This table lists the bulk modulus, shear modulus and elastic constant C13 of 19 crystals of space group P3m1. The values were calculated with SevenNet-l3i5 in SevenNet. The mean atomic mass column was not calculated. It comes from the formula of each crystal.

| crystal | bulk modulus (GPa) | mean atomic mass (u) | shear modulus (GPa) | C13 (GPa) |
|---|---|---|---|---|
| Ta2WCN2 | 341.7 | 97.6 | 160.0 | 213 |
| Ti2NbCN2 | 287.1 | 38.1 | 141.4 | 197 |
| TaNbN | 253.2 | 96.0 | 87.2 | 198 |
| MgBe3O4 | 171.0 | 14.4 | 71.1 | 89 |
| MgGeN2 | 136.5 | 31.2 | 64.6 | 71 |
| Mg4SiGeO8 | 111.7 | 23.3 | 59.9 | 61 |
| NbMoN | 217.9 | 67.6 | 57.5 | 208 |
| MgZnCdO3 | 149.0 | 41.7 | 57.2 | 101 |
| CdSnN2 | 110.0 | 64.8 | 35.1 | 77 |
| Al3As2P | 73.4 | 43.6 | 34.3 | 42 |
| Zn5CuO6 | 126.4 | 40.5 | 29.3 | 96 |
| ScInO3 | 120.7 | 41.6 | 28.1 | 69 |
| CoPt2W2Si4 | 178.1 | 103.2 | 24.6 | 169 |
| In3SbAsP | 42.3 | 95.4 | 19.9 | 26 |
| AlGa2Sb3 | 31.3 | 88.6 | 16.9 | 18 |
| Cd2Hg2SeS3 | 49.2 | 100.1 | 14.4 | 35 |
| AgAuSn2 | 62.6 | 135.6 | 12.3 | 52 |
| Mn2HgTe2Se | 41.0 | 107.4 | 11.3 | 28 |
| Mn4Hg2TeSe5 | 43.3 | 95.3 | 9.4 | 35 |

Most crystals with a higher elastic constant C13 also show a higher bulk modulus. This does not have to hold for every pair. One exception can be seen when NbMoN is compared with Ti2NbCN2. NbMoN has the higher elastic constant C13, 208 GPa against 197 GPa. But its bulk modulus is lower, 217.9 GPa against 287.1 GPa. A mean bulk modulus of 252.7 GPa is found for the 3 crystals that contain niobium. The remaining crystals give a mean of 111.8 GPa. Ta2WCN2 has a bulk modulus of 341.7 GPa. This is the highest bulk modulus in the table. AlGa2Sb3 has the lowest bulk modulus, at 31.3 GPa.